## Calculated distance to the site's neighbours and change in volume per atom for point defects in crystals that contain zirconium

The numbers in this table are calculated, not measured: distance to the site's neighbours and change in volume per atom for 6 point defects in crystals that contain zirconium, from PET-OMAD-S runs in UPET.

```
crystal   crystal structure                      defect  mean distance to neighbours (Å)  change in volume (%)
Zr5Al2C3               R-3m                      25% Sn                             3.20                 0.783
ZrTiCN                  R3m   P-doped, cell of 28 atoms                             2.40                 3.393
ZrN               NiAs type  Nb-doped, cell of 36 atoms                             2.23                -0.695
Zr3TiN4              P4/mmm   C-doped, cell of 32 atoms                             2.23                 0.521
ZrTa4C5                R-3m                     8.33% W                             2.22                -0.433
ZrTi2N3                Immm  Nb-doped, cell of 30 atoms                             2.19                -0.881
```

The distance to the site's neighbours runs from 2.19 Å for Nb-doped ZrTi2N3 up to 3.20 Å for Zr5Al2C3 with 25% Sn. In most cases the crystal with the larger change in volume per atom also has the larger distance to the site's neighbours. Compare P-doped ZrTiCN with Zr5Al2C3 with 25% Sn: change in volume per atom is 3.393 % and 0.783 %, distance to the site's neighbours is 2.40 Å and 3.20 Å. So P-doped ZrTiCN has the larger change in volume per atom but the smaller distance to the site's neighbours. Splitting the table: the 3 crystals that contain carbon average 2.61 Å in distance to the site's neighbours, the rest 2.22 Å.